# Computed values for crystals that contain bromine: band gap and effective electron mass

Calculations with PBEsol in GPAW give the band gap and effective electron mass of the 13 crystals that contain bromine listed in the table below. One column stands apart: the mean atomic mass is fixed by the formula and is not a result of the calculations.

| crystal | structure | band gap (eV) | mean atomic mass (u) | electron mass (mₑ) |
|---|---|---|---|---|
| Mg4GeBr4 | P-43m | 0.6 | 54.4 | 0.102 |
| CdHgPBr | Pmm2 | 0.9 | 106.0 | 0.150 |
| CsNaPb2Br6 | P4/mmm | 1.4 | 105.0 | 0.204 |
| CsPbBr3 | Amm2 | 1.6 | 116.0 | 0.214 |
| NaAg2IBr2 | P3m1 | 1.2 | 87.6 | 0.218 |
| NaAgBr2 | P4/mmm | 0.8 | 72.7 | 0.219 |
| Rb2AgSbBr6 | Fm-3m | 0.6 | 88.0 | 0.263 |
| RbAlPBr | Cc | 2.0 | 55.8 | 0.288 |
| CsCdI2Br | C2 | 1.3 | 115.8 | 0.403 |
| Cs2Pb2Br3Cl3 | P4mm | 1.8 | 102.6 | 0.464 |
| Ba2IBrF2 | P4mm | 4.2 | 86.6 | 0.481 |
| Cs4Pb4Br11Cl | Pm | 2.8 | 113.7 | 0.670 |
| ZrZnBr6 | R-3 | 1.8 | 79.5 | 0.851 |

The largest effective electron mass in the table belongs to ZrZnBr6 (0.851 mₑ), the smallest to Mg4GeBr4 (0.102 mₑ). A larger band gap mostly goes together with a larger effective electron mass in this table, although some crystals depart from this. CsNaPb2Br6 is an exception: its band gap is larger than that of Rb2AgSbBr6 (1.4 eV against 0.6 eV), yet its effective electron mass is smaller, 0.204 mₑ against 0.263 mₑ. The same kind of exception appears when CsPbBr3 is set beside NaAgBr2. Here CsPbBr3 has the larger band gap (1.6 eV, compared with 0.8 eV), and yet its effective electron mass is smaller (0.214 mₑ, compared with 0.219 mₑ). Band gaps calculated with PBEsol are usually smaller than measured ones.